**Electron affinity and minimum direct gap for a set of single layers**

The table lists the electron affinity and minimum direct gap of 10 single layers, calculated with LDA in SIESTA. The calculations used structures relaxed at the PBE+D3(BJ) level.

```
crystal       electron affinity (eV)  minimum direct gap (eV)
TiSnSe4                         5.56                    0.353
Zr2TiSnN4Cl4                    5.54                    1.285
SnSe2                           5.50                    1.086
ScAgBr4                         4.94                    1.234
SiGe5P6                         4.18                    1.788
MoSe2                           4.17                    1.568
SiGe2P3                         4.07                    1.740
WMoTe2Se2                       3.82                    1.347
MgZnCl4                         3.14                    5.030
As2O3                           2.12                    4.166
```

In most cases the electron affinity is smaller where the minimum direct gap is larger. Compared with WMoTe2Se2, SiGe5P6 has a larger minimum direct gap (1.788 eV against 1.347 eV), while its electron affinity is larger (4.18 eV against 3.82 eV).